The table below lists the band gaps of 7 crystals that contain tellurium, calculated with r2SCAN+D3(BJ) in GPAW. Prior to these calculations, all structures were relaxed with rev-vdW-DF2. The column for mean atomic mass is computed from the formula of each crystal and is independent of the method used.

\begin{tabular}{lrr}
\hline
crystal & mean atomic mass (u) & band gap (eV) \\
\hline
BiTeCl (P6\_3mc) & 124.0 & 1.480 \\
SbTeCl (P6\_3mc) & 94.9 & 1.138 \\
P2TeSeS (C2/m) & 60.1 & 0.653 \\
Bi2TeSeS (C2/m) & 131.3 & 0.453 \\
Hf2TiTe6 (C2/m) & 130.0 & 0.000 \\
Zr2TiTe6 (C2/m) & 110.7 & 0.000 \\
TiSn2Te6 (C2/m) & 116.8 & 0.000 \\
\hline
\end{tabular}

The mean band gap is 0.000 eV for the 3 crystals that contain titanium and 0.931 eV for all other crystals in the table. No clear relation between the band gap and the mean atomic mass can be seen in this table.